Screening films that contain yttrium by ionisation energy, minimum direct gap and electron affinity

For each of 8 films that contain yttrium, we calculated the ionisation energy, minimum direct gap and electron affinity with HSE06@PBE, using GPAW. The structures were not relaxed with the method used for these calculations. They come from an earlier relaxation with PBEsol.

```
crystal            crystal structure                    film  ionisation energy (eV)  minimum direct gap (eV)  electron affinity (eV)
Y3Al3Se2O7(11-20)                  –  8 Å, Se at the surface                     7.6                      3.8                    3.83
YNbO4(100)                      P2_1                   5.1 Å                     7.9                      4.7                    3.40
YTaO4(010)                      P2/c                  16.3 Å                     8.8                      6.2                    2.80
YHSe(11-20)                    P-6m2                   9.5 Å                     5.2                      2.5                    2.73
YN(001)                    rock salt                  12.1 Å                     3.9                      1.3                    2.63
YIn3O6(0001)                       –  10 Å, Y at the surface                     4.9                      3.5                    1.62
LaLuY2O6(11-20)                 P3m1                   7.4 Å                     5.5                      4.4                    1.24
KYF4(11-20)                     R-3m                   7.9 Å                     9.4                      8.5                    0.92
```

The minimum direct gap and the electron affinity appear to vary independently here.